## Values of density, formation energy and mean nearest-neighbour distance in crystals of four elements

Calculated density, formation energy and mean nearest-neighbour distance (method MACE-MPA-0, code MACE) are tabulated for 8 crystals of four elements.

```
crystal      structure  density (g/cm³)  formation energy (eV/atom)  mean nearest-neighbour distance (Å)
Ge2Sb2Te3S2         Cm            5.178                     −0.1091                                 2.70
Co2W2BP         Pmn2_1           13.200                     −0.4525                                 2.23
Zn2CdTeS2         Imm2            4.825                     −0.6142                                 2.47
Zn4PbSeS4          R3m            4.787                     −0.6671                                 2.42
Cs2INO8          I-4m2            3.258                     −0.6934                                 1.87
ZrHfCrN3          Imm2            9.212                     −1.3086                                 1.99
Sc2SnPbO6          R32            6.275                     −2.4179                                 2.05
Ba2ZrRuO6       P4/mmm            6.450                     −2.6201                                 2.22
```

Across the table, formation energy and mean nearest-neighbour distance largely rise together. The trend does not hold for Cs2INO8 compared with Ba2ZrRuO6. With a formation energy of −0.6934 eV/atom against −2.6201 eV/atom, Cs2INO8 still has the smaller mean nearest-neighbour distance, 1.87 Å against 2.22 Å.